Comparison of density of states near the Fermi level, density and mean nearest-neighbour distance across crystals of two elements

For 7 crystals of two elements, the density of states near the Fermi level, density and mean nearest-neighbour distance were calculated with HSE12+SOC in the unnamed code. The results follow. Unlike the other columns, the mean atomic mass requires no calculation, only the formula.

```
crystal  structure  mean atomic mass (u)  DOS within 0.2 eV of the Fermi level (states/eV per atom)  density (g/cm³)  mean nearest-neighbour distance (Å)
PtSi2     fluorite                  83.8                                                      0.153              8.9                               2.4814
NiSi2     fluorite                  38.3                                                      0.217              4.9                               2.3230
PdSi2     fluorite                  54.2                                                      0.232              5.7                               2.4842
Ta2Co       I4/mcm                 140.3                                                      0.507             15.3                               2.5602
CoMo2       I4/mcm                  83.6                                                      0.555             10.2                               2.4738
V2Co        I4/mcm                  53.6                                                      0.609              7.4                               2.3909
Hf2Co       I4/mcm                 138.6                                                      0.630             12.8                               2.6734
```

- Where the mean atomic mass is higher, the mean nearest-neighbour distance is mostly larger too.
- The trend does not hold for PtSi2 against PdSi2. Although PtSi2 has a higher mean atomic mass, 83.8 u compared with 54.2 u, its mean nearest-neighbour distance of 2.4814 Å is smaller than the 2.4842 Å of PdSi2.
- Replacing one element by the next member of its group does not shift the mean nearest-neighbour distance consistently: NiSi2 2.3230 Å, PdSi2 2.4842 Å, PtSi2 2.4814 Å.
- Hf2Co shows the largest mean nearest-neighbour distance of the set, 2.6734 Å, and NiSi2 the smallest, 2.3230 Å.